# Calculated density and mean nearest-neighbour distance for crystals that contain gold

For 16 crystals that contain gold, density and mean nearest-neighbour distance were calculated with PBEsol in VASP 6.6.1, and the table gives the results. The mean atomic mass column follows directly from each formula.

| crystal | structure | density (g/cm³) | mean atomic mass (u) | mean nearest-neighbour distance (Å) |
|---|---|---|---|---|
| Cs2InAuCl6 | P4/mmm | 4.605 | 79.0 | 2.746 |
| La2CuAuSe4 | Pma2 | 7.588 | 106.8 | 2.600 |
| La4Al12CuAgAu2 | I4mm | 5.945 | 72.2 | 2.629 |
| MgAuF3 | cubic perovskite | 7.646 | 55.7 | 2.125 |
| AuP2 | P2_1/c | 7.765 | 86.3 | 2.265 |
| AlAuSe2 | P3m1 | 6.415 | 95.5 | 2.437 |
| Cs2AuAsBr6 | Fm-3m | 5.398 | 101.7 | 2.896 |
| AgAuPdSn | Pm | 12.687 | 132.5 | 2.823 |
| KAuH2S2 | Pm | 4.384 | 50.4 | 1.795 |
| CuAg4AuSn2 | Amm2 | 10.961 | 116.2 | 2.849 |
| Au2Pb | cubic Laves | 15.887 | 200.4 | 2.973 |
| NbAu3Se4 | P-43m | 7.717 | 125.0 | 2.528 |
| AlCd3Au3As | Pmm2 | 11.601 | 128.8 | 2.796 |
| AuPt3 | I4/mmm | 20.991 | 195.6 | 2.793 |
| InAuN2 | R-3m | 11.341 | 85.0 | 2.311 |
| InAuP2 | R3m | 6.768 | 93.4 | 2.431 |

Broadly, mean nearest-neighbour distance rises with mean atomic mass. An exception is AlAuSe2. Its mean atomic mass, 95.5 u, is higher than that of Cs2InAuCl6, 79.0 u, but its mean nearest-neighbour distance, 2.437 Å, is smaller than the 2.746 Å of Cs2InAuCl6. Of all entries, Au2Pb has the largest mean nearest-neighbour distance (2.973 Å) and KAuH2S2 the smallest (1.795 Å).